Calculations with HSE06@PBE in GPAW 26.7.0 gave the band gaps of 6 crystals of space group P2_13. The table below shows the results. All structures were first relaxed with r2SCAN. The values were then calculated on these structures. Unlike the other values, the mean atomic mass follows directly from the formula.

| crystal | mean atomic mass (u) | band gap (eV) |
|---|---|---|
| NaBrO3 | 30.2 | 6.3 |
| WGeO4 | 53.4 | 4.9 |
| GaHO2 | 25.7 | 4.4 |
| HfSO | 75.5 | 4.1 |
| PtSnSe | 130.9 | 0.8 |
| RuSi | 64.6 | 0.4 |

The table shows a tendency. The higher the mean atomic mass, the smaller the band gap, in most cases. The tendency does not hold for NaBrO3 and GaHO2. The mean atomic mass of NaBrO3 is higher: 30.2 u against 25.7 u. But its band gap is larger: 6.3 eV against 4.4 eV. Of the crystals in the table, NaBrO3 has the largest band gap, at 6.3 eV. RuSi has the smallest, at 0.4 eV.